### Table of Poisson's ratio, band gap and minimum optical phonon frequency for crystals that contain selenium

The table below lists Poisson's ratio, band gap and minimum optical phonon frequency for 13 crystals that contain selenium. All values were calculated at the PBEsol level with the unnamed plane-wave code.

| crystal | structure | Poisson's ratio | band gap (eV) | min. optical phonon at Γ (cm⁻¹) |
|---|---|---|---|---|
| CdAg2SiSe4 | I-42m | 0.38 | 0.3 | 27 |
| InCdAgSe3 | Cm | 0.38 | 0.0 | 28 |
| ZnAg2SiSe2S2 | C2 | 0.36 | 0.7 | 44 |
| Mg3Te2Se | P3m1 | 0.36 | 1.8 | 23 |
| LaNbSe4 | C2/c | 0.34 | 0.0 | 41 |
| Cu2GeSe2S | Imm2 | 0.33 | 0.0 | 52 |
| Zn5HgSe2S4 | P3m1 | 0.32 | 0.8 | 25 |
| Zn4CdTeSe4 | Imm2 | 0.32 | 0.6 | 35 |
| ZnAlCuSe3 | Cm | 0.32 | 0.6 | 57 |
| Ge3TeSeS | P3m1 | 0.25 | 0.4 | 53 |
| Ca5SeS4 | C2/m | 0.22 | 2.0 | 103 |
| Mg2SeS | R-3m | 0.22 | 1.9 | 136 |
| Al2TeSeS | Cc | 0.21 | 2.5 | 49 |

There is a tendency for the minimum optical phonon frequency to be lower in crystals whose Poisson's ratio is higher, with some exceptions. A counterexample is ZnAg2SiSe2S2 against Zn5HgSe2S4: its Poisson's ratio is higher (0.36 against 0.32), but its minimum optical phonon frequency of 44 cm⁻¹ is higher than the 25 cm⁻¹ of Zn5HgSe2S4. Another case: with Poisson's ratio values of 0.32 for ZnAlCuSe3 and 0.21 for Al2TeSeS, ZnAlCuSe3 has the higher Poisson's ratio, while its minimum optical phonon frequency of 57 cm⁻¹ is higher than the value of 49 cm⁻¹ found for Al2TeSeS. Mg2SeS has the highest minimum optical phonon frequency in this set (136 cm⁻¹). The lowest value is that of Mg3Te2Se (23 cm⁻¹). Splitting the table by whether the crystals contain sulfur gives mean minimum optical phonon frequencies of 66 cm⁻¹ for those 7 crystals and 35 cm⁻¹ for the others. With PBEsol, calculated band gaps are typically smaller than measured ones.